The numbers in this table are calculated, not measured: density and band gap for 6 crystals that contain barium, from LDA runs in SIESTA. Mean atomic mass comes straight from the formula, not from the calculations.

```
crystal           density (g/cm³)  band gap (eV)  mean atomic mass (u)
BaSrF4 (P4/nmm)              5.02           6.67                    50
Ba3SnO4 (I4/mmm)             6.59           0.00                    74
BaPd2SeC (P4mm)              7.99           0.00                    88
Ba3P2O8 (R-3m)               5.56           5.37                    46
BaTiO3 (Amm2)                6.28           1.94                    47
BaSi2 (P4_332)               4.40           0.00                    64
```

Roughly speaking, mean atomic mass runs against band gap: a larger band gap mostly goes with a lower mean atomic mass. Compare BaSrF4 with Ba3P2O8: band gap is 6.67 eV and 5.37 eV, mean atomic mass is 50 u and 46 u. So BaSrF4 has the larger band gap but the higher mean atomic mass.